Using UPET and PET-OMat-S, we calculated the mean nearest-neighbour distance and density for 14 crystals that contain nitrogen, and the table shows the results. One property here is not a result of the calculations at all: the mean atomic mass follows from the formula alone.

```
crystal          structure  mean nearest-neighbour distance (Å)  density (g/cm³)  mean atomic mass (u)
TaMoN               P4/nmm                                2.199             12.9                    97
In2AsN               P-4m2                                2.358              6.0                    80
W2P3N                   Cm                                2.046              8.9                    79
ZrHfTi2N2             P2_1                                2.150              7.7                    66
HfTiCN                C2/m                                2.170              9.4                    63
V3Ga2Fe3N2           P-4m2                                2.078              7.0                    49
MgZn3Ge2Sn2N8           P1                                1.971              5.7                    45
Sc2AlGaIn2N6            Cm                                2.005              5.0                    42
Y2Sc4GaInN8           Fmm2                                2.206              5.4                    41
ScGaN2                P3m1                                2.006              4.5                    36
ScN            zinc blende                                2.120              3.3                    29
Al5Ga3N8               P-4                                1.915              4.3                    29
Ti3Si3N8                Pm                                1.792              3.3                    24
GaB4N5                 R3m                                1.575              4.3                    18
```

There is a clear tendency here for a higher mean atomic mass to come with a higher density. Compare In2AsN with HfTiCN. In2AsN has a higher mean atomic mass, 80 u against 63 u, and still its density, at 6.0 g/cm³, is lower than that of HfTiCN, at 9.4 g/cm³. Despite its heavier atoms, In2AsN falls behind HfTiCN in density. Each of its atoms occupies 22.1 Å³, against 11.1 Å³ in HfTiCN, and since density is mean atomic mass divided by volume per atom, this is the whole story. On average, the density is 4.5 g/cm³ for the 4 crystals that contain scandium and 7.0 g/cm³ for the others.